We computed the electron affinity and band gap of 14 films with (001) faces with r2SCAN in VASP. The values are listed below. All structures were taken from an earlier relaxation with PBEsol.

<table>
<tr><th>crystal</th><th>crystal structure</th><th>film</th><th>electron affinity (eV)</th><th>band gap (eV)</th></tr>
<tr><td>Ti3Ta2O10(001)</td><td>–</td><td>7 Å, Ta at the surface</td><td>3.3</td><td>0.274</td></tr>
<tr><td>Rh4SbAs3Te4(001)</td><td>–</td><td>12 Å, Sb at the surface</td><td>4.6</td><td>0.306</td></tr>
<tr><td>GeO2(001)</td><td>I4_1/amd</td><td>13.7 Å</td><td>6.5</td><td>0.386</td></tr>
<tr><td>GeSnO4(001)</td><td>P-42_1m</td><td>12.2 Å</td><td>5.6</td><td>0.517</td></tr>
<tr><td>Sc2GaN3(001)</td><td>I4/mmm</td><td>13.2 Å</td><td>2.9</td><td>0.660</td></tr>
<tr><td>Ti3Se2O4(001)</td><td>–</td><td>7 Å, Se at the surface</td><td>5.6</td><td>0.828</td></tr>
<tr><td>Si3Ge(001)</td><td>P2/m</td><td>13.4 Å, H-capped</td><td>3.7</td><td>0.873</td></tr>
<tr><td>CaSe(001)</td><td>rock salt</td><td>11.8 Å</td><td>2.4</td><td>2.596</td></tr>
<tr><td>ZrHfO4(001)</td><td>P2_1</td><td>10.5 Å</td><td>1.2</td><td>2.693</td></tr>
<tr><td>NbInO4(001)</td><td>P2/c</td><td>5.1 Å</td><td>4.1</td><td>3.159</td></tr>
<tr><td>AlN(001)</td><td>rock salt</td><td>12.2 Å</td><td>1.1</td><td>3.846</td></tr>
<tr><td>HfO2(001)</td><td>rutile</td><td>11.2 Å</td><td>1.7</td><td>4.068</td></tr>
<tr><td>MgO(001)</td><td>rock salt</td><td>8.4 Å</td><td>1.2</td><td>4.249</td></tr>
<tr><td>BaCl2(001)</td><td>Pnma</td><td>14.0 Å</td><td>1.2</td><td>5.780</td></tr>
</table>

- At the two ends of the range in band gap are BaCl2(001), with 5.780 eV, and Ti3Ta2O10(001), with 0.274 eV.
- In most cases, a larger electron affinity goes together with a smaller band gap.
- The trend does not hold for Ti3Se2O4(001) and Ti3Ta2O10(001). Although Ti3Se2O4(001) has the larger electron affinity of the two (5.6 eV against 3.3 eV), its band gap is larger than that of Ti3Ta2O10(001) (0.828 eV against 0.274 eV).
- Here, too, the tendency does not hold for NbInO4(001) compared with Sc2GaN3(001). With 4.1 eV, NbInO4(001) has the larger electron affinity of the two (against 2.9 eV for Sc2GaN3(001)), but its band gap, 3.159 eV, is larger than that of Sc2GaN3(001), 0.660 eV.
- If the table is split into the 3 crystals that contain germanium and the others, the mean band gap is 0.592 eV for the first group and 2.587 eV for the second.